Substitution energy and gap between filled and empty levels calculated for sulfur-doped crystals that contain fluorine

The 6 sulfur-doped crystals that contain fluorine in the table below were treated with r2SCAN in VASP 6.6.1, and their calculated substitution energy and gap between filled and empty levels are listed.

| crystal | crystal structure | defect | substitution energy (eV) | gap between filled and empty levels (eV) |
|---|---|---|---|---|
| KIF4 | I4/mcm | S-doped, cell of 24 atoms | 1.0 | 2.5 |
| Cs2IF | P4/mbm | S-doped, cell of 32 atoms | 2.5 | 1.4 |
| LiHF2 | R-3m | S-doped, cell of 32 atoms | 6.7 | 0.0 |
| Al2GaF9 | Cmmm | S-doped, cell of 24 atoms | 7.0 | 1.3 |
| CaF2 | fluorite | S-doped, cell of 48 atoms | 7.7 | 0.0 |
| LiF | rock salt | S-doped, cell of 54 atoms | 8.2 | 0.0 |

Broadly speaking, the substitution energy and the gap between filled and empty levels move in opposite directions: where the former is higher, the latter is usually smaller. This tendency is not without exceptions. S-doped Al2GaF9 has a higher substitution energy than S-doped LiHF2 (7.0 eV against 6.7 eV), yet its gap between filled and empty levels is larger (1.3 eV against 0.0 eV). In each case the defect carries no charge, and the energy is referenced to exchange of atoms with the pure elements.